Calculated minimum direct gap, electron affinity and ionisation energy of films with (10-10) faces

Using PBE calculations run in CP2K 2026.2, the minimum direct gap, electron affinity and ionisation energy were determined for 15 films with (10-10) faces. The results are shown below. Before these calculations, the structures were relaxed with a different method, PBEsol.

| crystal | crystal structure | film | minimum direct gap (eV) | electron affinity (eV) | ionisation energy (eV) |
|---|---|---|---|---|---|
| Cd3Hg3TeSe2S3(10-10) | P31m | 19.3 Å | 0.460 | 4.9 | 5.37 |
| ZrSiC2(10-10) | P6_3mc | 8.5 Å | 0.502 | 2.9 | 3.10 |
| Sc2InN3(10-10) | P-3m1 | 5.6 Å | 0.523 | 3.5 | 3.94 |
| BaNaP(10-10) | P-62m | 20.4 Å | 0.581 | 1.7 | 2.33 |
| Ge(10-10) | P6_3/mmc | 10.4 Å, H-capped | 0.733 | 3.1 | 3.79 |
| MgZnO2(10-10) | R-3m | 4.3 Å | 0.852 | 3.2 | 4.03 |
| BaSr2O3(10-10) | P-3m1 | 12.8 Å | 0.943 | 2.0 | 2.48 |
| Pb2SeS(10-10) | R-3m | 4.9 Å | 1.185 | 3.5 | 4.66 |
| CuCl(10-10) | wurtzite | 6.4 Å | 1.367 | 3.6 | 5.00 |
| AlInO3(10-10) | P6_3/mmc | 11.3 Å | 1.467 | 4.3 | 5.67 |
| GaN(10-10) | wurtzite | 13.8 Å | 1.651 | 4.0 | 5.68 |
| ZnTe(10-10) | wurtzite | 11.1 Å | 1.748 | 3.1 | 4.89 |
| LiAgCl2(10-10) | R-3m | 5.4 Å | 2.598 | 3.5 | 6.08 |
| AlN(10-10) | wurtzite | 13.5 Å | 2.937 | 2.9 | 5.73 |
| CsRbCl2(10-10) | P-3m1 | 12.0 Å | 4.593 | 1.7 | 6.24 |

On the whole, the ionisation energy follows the minimum direct gap, with crystals of larger minimum direct gap mostly showing a higher ionisation energy. A counterexample is provided by BaSr2O3(10-10), whose minimum direct gap of 0.943 eV is larger than the 0.460 eV of Cd3Hg3TeSe2S3(10-10), while its ionisation energy of 2.48 eV is lower than that of Cd3Hg3TeSe2S3(10-10), which is 5.37 eV.